Minimum optical phonon frequency, volume per atom and maximum zone-centre phonon frequency without LO shift of crystals of space group P4/mmm that contain oxygen

Values of minimum optical phonon frequency, volume per atom and maximum zone-centre phonon frequency without LO shift for 11 crystals of space group P4/mmm that contain oxygen follow. They were calculated with WC in SIESTA.

```
crystal    min. optical phonon at Γ (cm⁻¹)  volume per atom (Å³)  max. phonon at Γ, no LO shift (cm⁻¹)
Mg2ZrSnO6                          -257.51                 13.28                                   862
Ca2ZrSnO6                          -158.40                 13.52                                   830
Sr2ZrPbO6                          -180.68                 14.77                                   784
ZrTiSn2O6                          -209.60                 13.11                                   761
ZrTiPb2O6                          -203.55                 13.26                                   749
Sr2NbPbO6                          -201.39                 14.86                                   741
Ba2ZrPbO6                           -72.45                 15.33                                   734
NaAgO                                73.16                 15.41                                   591
LiInO                                79.04                 13.49                                   382
InAgO                               -66.88                 17.11                                   337
BaCa2PbO                             49.64                 25.95                                   306
```

- BaCa2PbO has the largest volume per atom (25.95 Å³), ZrTiSn2O6 the smallest volume per atom (13.11 Å³).
- On the whole, the volume per atom is smaller where the maximum zone-centre phonon frequency without LO shift is higher.
- The trend does not hold for Ca2ZrSnO6 and ZrTiPb2O6. Ca2ZrSnO6 has the higher maximum zone-centre phonon frequency without LO shift, 830 cm⁻¹ against 749 cm⁻¹, but its volume per atom is larger, 13.52 Å³ against 13.26 Å³.

Imaginary frequencies are listed as negative numbers. Where one appears, the structure is not stable in this form.